**Survey of volume per atom and density in elemental crystals**

This table collects the volume per atom and density of 10 elemental crystals. The values come from RPBE calculations carried out in VASP.

| crystal | structure | volume per atom (Å³) | density (g/cm³) |
|---|---|---|---|
| Ni | Fddd | 11.33 | 8.6 |
| Cu | C2/m | 12.44 | 8.5 |
| Cu | bcc | 12.51 | 8.4 |
| Ta | bcc | 18.65 | 16.1 |
| Nb | P6_3/mmc | 18.98 | 8.1 |
| Ru | diamond | 20.68 | 8.1 |
| Mg | Pm-3m | 28.39 | 1.4 |
| Sn | C2/m | 28.83 | 6.8 |
| In | C2/m | 28.84 | 6.6 |
| Ca | P6_3/mmc | 44.57 | 1.5 |

At the two ends of the range in volume per atom stand Ca, with 44.57 Å³, and Ni, with 11.33 Å³. Where the volume per atom is larger, the density is mostly lower. Ta and Cu (C2/m) depart from this. Ta has the larger volume per atom (18.65 Å³ against 12.44 Å³), yet its density is higher (16.1 g/cm³ against 8.5 g/cm³). The higher density of Ta follows from its heavier atoms, 180.9 u on average against 63.5 u for Cu (C2/m). This outweighs its larger volume per atom, since density is mean atomic mass divided by volume per atom. In and Mg form a further exception. Although In has a larger volume per atom (28.84 Å³, compared with 28.39 Å³ for Mg), its density is higher: 6.6 g/cm³, compared with 1.4 g/cm³. In is denser than Mg even though its volume per atom is larger. The reason is the mean atomic mass: 114.8 u for In against 24.3 u for Mg. Density equals this mass divided by the volume per atom.